A table of computed maximum zone-centre phonon frequency without LO shift and bulk modulus for crystals that contain calcium

Computed values of the maximum zone-centre phonon frequency without LO shift and bulk modulus are given for 16 crystals that contain calcium. We used MACE-MPA-0 within MACE.

```
crystal,structure,"max. phonon at Γ, no LO shift (cm⁻¹)",bulk modulus (GPa)
CaLaMg4,F-43m,264.95,31
Ca3Li3SbAsP,P-6,335.49,44
CaAlCuSb2,P3m1,290.91,45
CaZnCdS3,P3m1,313.18,45
CaScSi,P4/nmm,244.81,46
CaAlCdSi2,P3m1,270.57,49
Ca3SnO,Pm-3m,273.17,61
CaLaPO,R-3m,454.84,67
Ca2MgAs2H4O10,P-1,2978.91,76
CaTi2SnO6,Amm2,795.22,77
CaGa2Si2O8,P-3c1,1144.83,90
CaPbO2,P-6m2,411.95,96
SrCaZr2O6,Pmm2,752.07,120
CaSc2SnO6,R3,619.71,146
BaCaHf2O6,Fm-3m,817.97,166
CaLaTa2O6,Fm-3m,676.54,204
```

CaLaTa2O6 has the highest bulk modulus in the table, at 204 GPa. CaLaMg4 has the lowest, at 31 GPa. A higher maximum zone-centre phonon frequency without LO shift usually goes with a higher bulk modulus in this set.

Ca2MgAs2H4O10 and CaSc2SnO6 form an exception. Ca2MgAs2H4O10 leads in maximum zone-centre phonon frequency without LO shift, with 2978.91 cm⁻¹ against 619.71 cm⁻¹. Its bulk modulus is lower nonetheless, with 76 GPa against 146 GPa. The comparison of Ca3Li3SbAsP with CaAlCdSi2 gives another counterexample. For Ca3Li3SbAsP, the maximum zone-centre phonon frequency without LO shift is 335.49 cm⁻¹, and for CaAlCdSi2, it is 270.57 cm⁻¹. Despite the higher maximum zone-centre phonon frequency without LO shift, Ca3Li3SbAsP has a bulk modulus of 44 GPa, which is lower than the 49 GPa of CaAlCdSi2.